## Computed values for crystals of space group Cmmm: density and mean nearest-neighbour distance

The following table gives calculated values for 9 crystals of space group Cmmm: the density and mean nearest-neighbour distance, obtained with WC in SIESTA 5.4.2. The mean atomic mass is not a result of the calculations. It follows directly from the chemical formula.

| crystal | mean atomic mass (u) | density (g/cm³) | mean nearest-neighbour distance (Å) |
|---|---|---|---|
| AgW3 | 164.85 | 17.0 | 2.72 |
| NbRe3 | 162.88 | 17.6 | 2.69 |
| Ta5MoC6 | 89.40 | 13.6 | 2.20 |
| HfNb2Pb3O9 | 75.33 | 9.3 | 2.19 |
| W2MoS9 | 62.68 | 3.8 | 2.32 |
| Sr2Cl2O | 52.43 | 3.8 | 2.67 |
| NbSO | 46.99 | 5.1 | 2.18 |
| NbGe3O8 | 36.57 | 6.2 | 2.01 |
| Ti3NbO8 | 30.37 | 5.3 | 2.09 |

Crystals with a larger mean nearest-neighbour distance tend to have a higher mean atomic mass as well, though not without exception. Not every pair follows the tendency. Sr2Cl2O has the larger mean nearest-neighbour distance (2.67 Å, compared with 2.20 Å for Ta5MoC6), yet its mean atomic mass is lower (52.43 u, compared with 89.40 u). Although NbRe3 and Sr2Cl2O are nearly equal in mean nearest-neighbour distance, 2.69 Å against 2.67 Å, they differ clearly in mean atomic mass, 162.88 u against 52.43 u. The largest mean nearest-neighbour distance belongs to AgW3, at 2.72 Å. The smallest mean nearest-neighbour distance belongs to NbGe3O8, at 2.01 Å.